Calculated substitution energy and maximum gap near the Fermi level for zinc-doped crystals

For 11 zinc-doped crystals, the substitution energy and maximum gap near the Fermi level were computed at the PBEsol level in Quantum ESPRESSO 7.5 and are listed here.

| crystal | crystal structure | defect | substitution energy (eV) | max. gap near the Fermi level (eV) |
|---|---|---|---|---|
| Sr2NiWO6 | I4/m | Zn-doped, cell of 40 atoms | −1.525 | 0.713 |
| GaInP2 | R3m | Zn-doped, cell of 32 atoms | 0.278 | 0.780 |
| GaInCu2O4 | P-3m1 | Zn-doped, cell of 32 atoms | 0.671 | 0.783 |
| Ag2BrCl | P3m1 | Zn-doped, cell of 36 atoms | 0.083 | 0.858 |
| Al3AsP2 | Imm2 | Zn-doped, cell of 30 atoms | 1.423 | 1.201 |
| Al2GaInN4 | P-42m | Zn-doped, +1% biaxial strain in the (001) plane, cell of 32 atoms | 2.413 | 1.716 |
| AlGaIn2O6 | Cm | Zn-doped, cell of 30 atoms | 1.595 | 1.735 |
| GaN | Cmc2_1 | Zn-doped, −1.2% biaxial strain in the (11-20) plane, cell of 32 atoms | 2.488 | 1.913 |
| ScAl2GaN4 | P3m1 | Zn-doped, cell of 32 atoms | 4.120 | 2.672 |
| BaInBO3F2 | P-62c | Zn-doped, cell of 48 atoms | 6.472 | 2.834 |
| Li7NbO6 | R3 | Zn-doped, cell of 28 atoms | 3.467 | 3.566 |

There was a general trend in the table for the substitution energy to be higher when the maximum gap near the Fermi level was larger. Zn-doped Ag2BrCl and Zn-doped GaInP2 went against the tendency. The maximum gap near the Fermi level was larger for Zn-doped Ag2BrCl (0.858 eV) than for Zn-doped GaInP2 (0.780 eV), while the substitution energy of Zn-doped Ag2BrCl (0.083 eV) was lower than that of Zn-doped GaInP2 (0.278 eV). Of the crystals in the table, Zn-doped BaInBO3F2 had the highest substitution energy (6.472 eV) and Zn-doped Sr2NiWO6 the lowest substitution energy (−1.525 eV).

The defects were neutral, and their energies are for atoms exchanged with the pure elements.